**Ionisation energy, electron affinity, surface energy and band gap of films with (001) faces**

This entry collects ionisation energy, electron affinity, surface energy and band gap of 11 films with (001) faces. We calculated everything with r2SCAN, using GPAW.

| crystal | crystal structure | film | ionisation energy (eV) | electron affinity (eV) | surface energy (J/m²) | band gap (eV) |
|---|---|---|---|---|---|---|
| HfSnO4(001) | P2_1/c | 10.7 Å | 7.0 | 3.914 | 1.61 | 3.1 |
| CdCl2(001) | Pnnm | 9.7 Å | 7.7 | 4.602 | 0.39 | 3.1 |
| NbAlO4(001) | C2/m | 12.3 Å | 7.2 | 3.442 | 0.87 | 3.7 |
| ZrGeO4(001) | I4_1/a | 7.9 Å | 7.8 | 3.333 | 1.14 | 4.5 |
| MgC2(001) | I4/mmm | 8.4 Å | 7.1 | 4.085 | 1.07 | 3.0 |
| SrWO4(001) | I4_1/a | 11.8 Å | 7.5 | 2.749 | 0.54 | 4.8 |
| AgCl(001) | rock salt | 21.8 Å | 5.7 | 4.173 | 0.22 | 1.5 |
| TiGeO4(001) | P2_1/c | 7.4 Å | 6.9 | 4.635 | 1.40 | 2.3 |
| KHgSe(001) | C2/m | 21.7 Å | 3.4 | 2.327 | 0.17 | 1.1 |
| InCl(001) | Cmcm | 20.3 Å | 5.0 | 3.254 | 0.14 | 1.7 |
| RuTe2(001) | Pa-3 | 12.8 Å | 5.1 | 4.505 | 0.88 | 0.5 |

In most cases the crystal with the larger band gap also has the higher ionisation energy. Not every pair follows it. For NbAlO4(001) the band gap is 3.7 eV and for CdCl2(001) it is 3.1 eV, but the ionisation energy of NbAlO4(001) (7.2 eV) is lower than that of CdCl2(001) (7.7 eV). ZrGeO4(001) comes out with the highest ionisation energy, 7.8 eV. The lowest ionisation energy belongs to KHgSe(001), at 3.4 eV.